The table lists the longitudinal speed of sound and estimated Vickers hardness of 13 crystals that contain germanium, calculated with PET-OMAD-S in UPET 0.3.1.

```
crystal     structure  longitudinal speed of sound (km/s)  estimated Vickers hardness (GPa)
Si3Ge           P-4m2                                6.80                              7.25
Si3GeC4         P-43m                               10.34                             24.93
Si3GeSn2           Cm                                4.77                              4.24
Si4GeSn3         Cmm2                                4.76                              4.41
Si8GeSn            P1                                6.52                              6.61
Ge9Sn4C3         P3m1                                4.58                              5.46
Si7GeSn2          R3m                                5.65                              5.31
Si2Ge3SnC6         Cm                                8.12                             19.88
GeSn3C2         I-4m2                                4.90                              6.95
Si3Ge9Sn4        P3m1                                4.43                              4.63
Si2Ge3Sn       Pmn2_1                                4.92                              5.38
Si7Ge3           Imm2                                6.59                              7.14
Si22GeSn           P1                                7.33                              7.05
```

Si3GeC4 had the highest longitudinal speed of sound in the table (10.34 km/s), and Si3Ge9Sn4 had the lowest longitudinal speed of sound (4.43 km/s). A higher estimated Vickers hardness generally went together with a higher longitudinal speed of sound.

One exception was Ge9Sn4C3: its estimated Vickers hardness was higher than that of Si3GeSn2 (5.46 GPa against 4.24 GPa), yet its longitudinal speed of sound was lower (4.58 km/s against 4.77 km/s). A further case was recorded for GeSn3C2 and Si7GeSn2: although the estimated Vickers hardness of GeSn3C2 (6.95 GPa) was higher than that of Si7GeSn2 (5.31 GPa), the longitudinal speed of sound of GeSn3C2 (4.90 km/s) was lower than that of Si7GeSn2 (5.65 km/s). GeSn3C2 and Si22GeSn had nearly the same estimated Vickers hardness (6.95 GPa and 7.05 GPa), but their longitudinal speed of sound differed clearly (4.90 km/s against 7.33 km/s).